# Elastic constant C33, elastic constant C12, minimum optical phonon frequency and shear modulus of crystals of space group P3m1

PBE+D3(BJ) calculations with the unnamed plane-wave code were performed for 9 crystals of space group P3m1, and the resulting elastic constant C33, elastic constant C12, minimum optical phonon frequency and shear modulus are given in the table.

| crystal | C33 (GPa) | C12 (GPa) | min. optical phonon at Γ (cm⁻¹) | shear modulus (GPa) |
|---|---|---|---|---|
| In4Se3S | 37 | 21.4 | 18.0 | 15 |
| Zr4Te3Se3S2 | 37 | 39.3 | 13.9 | 16 |
| AlGaTe2 | 34 | 19.7 | 13.2 | 17 |
| Al3Ga5Se8 | 36 | 24.8 | 13.4 | 19 |
| WSnSeS3 | 47 | 37.5 | 30.8 | 22 |
| HfSnSe2S2 | 36 | 28.1 | 23.9 | 22 |
| CeSO | 59 | 59.5 | 25.4 | 23 |
| Zr2Se3S | 48 | 23.2 | 29.7 | 26 |
| Ti2Se3S | 57 | 27.0 | 38.1 | 32 |

The shear moduli range from 15 GPa for In4Se3S to 32 GPa for Ti2Se3S. Crystals with a higher minimum optical phonon frequency tend to show a higher shear modulus as well. This tendency is not followed by In4Se3S and AlGaTe2. Although the minimum optical phonon frequency of In4Se3S is higher (18.0 cm⁻¹ against 13.2 cm⁻¹), its shear modulus of 15 GPa is lower than the 17 GPa of AlGaTe2.